## Calculated gap between filled and empty levels and maximum atomic spin moment for point defects in crystals that contain sodium

mBJ calculations in VASP 6.6.1 supply the gap between filled and empty levels and maximum atomic spin moment for the 9 point defects in crystals that contain sodium of this table. Before these calculations, the structures had been relaxed with r2SCAN.

```
crystal    crystal structure                        defect  gap between filled and empty levels (eV)  max. spin moment of an atom (μB)
NaHF2                   R-3m    Pb-doped, cell of 32 atoms                                     3.451                              0.37
NaNO3                   R-3c                       16.7% F                                     3.118                              0.39
Na2MgC2O6                R-3     B-doped, cell of 44 atoms                                     1.577                              0.34
Na4FeO4                  P-1                      6.25% Mg                                     1.499                              3.99
NaSi2N3               Cmc2_1                      16.7% Cd                                     0.494                              0.35
NaYS2                   R-3m   Y vacancy, cell of 27 atoms                                     0.256                              0.36
K2NaGaAs2               C2/c    Pb-doped, cell of 24 atoms                                     0.129                              0.10
NaH                rock salt  Na vacancy, cell of 53 atoms                                     0.000                              0.07
NaBiS2                  R-3m    As-doped, cell of 28 atoms                                     0.000                              0.24
```

A larger gap between filled and empty levels mostly goes with a larger maximum atomic spin moment. Compared with Na4FeO4 with 6.25% Mg, Pb-doped NaHF2 has the larger gap between filled and empty levels (3.451 eV against 1.499 eV) and still the smaller maximum atomic spin moment (0.37 μB against 3.99 μB). At 3.99 μB, the maximum atomic spin moment of Na4FeO4 with 6.25% Mg is the largest in the table. That of the Na vacancy in NaH, at 0.07 μB, is the smallest.